Crystals of three elements: volume per atom and minimum optical phonon frequency

For 9 crystals of three elements the table gives volume per atom and minimum optical phonon frequency. The numbers were calculated with PBE+D4, run in the unnamed code.

\begin{tabular}{lrr}
\hline
crystal & volume per atom (Å³) & min. optical phonon at Γ (cm⁻¹) \\
\hline
MgZn2O3 (P-3m1) & 9.743 & 113.95 \\
GaInN2 (R-3m) & 11.032 & 127.81 \\
KLiSe (P4/nmm) & 24.088 & 91.62 \\
Zn2TeSe (R3m) & 25.399 & 43.78 \\
Ga2TeSe (R3m) & 26.817 & 49.75 \\
Al2TeSe (R3m) & 27.367 & 54.60 \\
Cd2TeSe (R3m) & 31.490 & 26.74 \\
In2TeSe (R3m) & 32.106 & 35.42 \\
Hg2TeSe (R3m) & 32.185 & 14.65 \\
\hline
\end{tabular}

Hg2TeSe has the largest volume per atom in the table, 32.185 Å³, while MgZn2O3 has the smallest, 9.743 Å³. A higher minimum optical phonon frequency usually comes with a smaller volume per atom here, with some exceptions. Take Al2TeSe and Zn2TeSe: the minimum optical phonon frequency is higher for Al2TeSe (54.60 cm⁻¹ against 43.78 cm⁻¹), but the volume per atom is larger (27.367 Å³ against 25.399 Å³). Split the table: the 6 crystals that contain tellurium average 29.227 Å³ in volume per atom, the remaining ones 14.954 Å³. The series Zn2TeSe 25.399 Å³, Cd2TeSe 31.490 Å³, Hg2TeSe 32.185 Å³ shows the volume per atom rising at each step down the group.